Listed below are 7 boron-doped crystals together with their distance to the site's neighbours and maximum atomic spin moment. These values were obtained from calculations with r2SCAN performed in VASP 6.6.1.

| crystal | crystal structure | defect | mean distance to neighbours (Å) | max. spin moment of an atom (μB) |
|---|---|---|---|---|
| Ti3CrN4 | P4/mmm | B-doped, cell of 32 atoms | 2.126 | 2.7 |
| Mg2SiO4 | Cmc2_1 | B-doped, cell of 42 atoms | 2.044 | 0.5 |
| Si5GeN8 | Cc | B-doped, cell of 28 atoms | 1.597 | 0.4 |
| SiO2 | P3_121 | B-doped, cell of 27 atoms | 1.463 | 0.3 |
| ZnSiO3 | R-3 | B-doped, cell of 40 atoms | 2.047 | 0.2 |
| MgO2 | Pa-3 | B-doped, cell of 48 atoms | 1.256 | 0.1 |
| AlAgSiO4 | I-4 | B-doped, cell of 35 atoms | 1.478 | 0.1 |

A tendency was apparent for the distance to the site's neighbours to be larger in crystals whose maximum atomic spin moment was larger. This did not hold for B-doped Si5GeN8 and B-doped ZnSiO3. The maximum atomic spin moment of B-doped Si5GeN8, 0.4 μB, exceeded that of B-doped ZnSiO3, 0.2 μB, but the distance to the site's neighbours of B-doped Si5GeN8 was smaller, at 1.597 Å against 2.047 Å.